Calculated volume per atom and density for crystals of four elements

For 11 crystals of four elements I give here the volume per atom and density. The values come from my own calculations with PBEsol, run in GPAW. The column of mean atomic mass needs no calculation, since the formula fixes it.

\begin{tabular}{lrrrr}
\hline
crystal & structure & volume per atom (Å³) & mean atomic mass (u) & density (g/cm³) \\
\hline
Ta2VW3C6 & Cm & 10.4 & 86.37 & 13.7 \\
MnAgPtPb & F-43m & 17.7 & 141.27 & 13.2 \\
AlAgPtRu & F-43m & 14.6 & 107.75 & 12.2 \\
CdHg2Te2Se & Imm2 & 32.4 & 141.29 & 7.3 \\
Ge3PbTeSe3 & P4/mmm & 24.6 & 98.70 & 6.6 \\
CdHgSeS & Pmm2 & 26.8 & 106.01 & 6.6 \\
ZrTi2VSi4 & Cmmm & 14.7 & 43.78 & 4.9 \\
Ga3InAs2P2 & Fmm2 & 22.9 & 66.97 & 4.9 \\
AlGaTeS2 & Pmm2 & 25.2 & 57.69 & 3.8 \\
KAlTeS & Pmm2 & 31.5 & 56.44 & 3.0 \\
K4TaGaCl12 & R-3m & 26.9 & 46.25 & 2.9 \\
\hline
\end{tabular}

A higher density mostly goes with a higher mean atomic mass in this table. The mean atomic mass of Ta2VW3C6 is lower than that of CdHg2Te2Se (86.37 u against 141.29 u), even though Ta2VW3C6 has the higher density (13.7 g/cm³ against 7.3 g/cm³).

Although the atoms of CdHg2Te2Se are heavier than those of Ta2VW3C6, each occupies 32.4 Å³ against 10.4 Å³. That is why CdHg2Te2Se is the less dense crystal. Likewise, ZrTi2VSi4 runs against the tendency when set beside KAlTeS: its density is higher (4.9 g/cm³ against 3.0 g/cm³), while its mean atomic mass is lower (43.78 u against 56.44 u). I attribute the lower density of KAlTeS entirely to volume. Its atoms take up 31.5 Å³ each, while those of ZrTi2VSi4 take up 14.7 Å³, so KAlTeS is less dense despite its heavier atoms. The 3 crystals that contain gallium have a mean density of 3.9 g/cm³. The others average 8.4 g/cm³.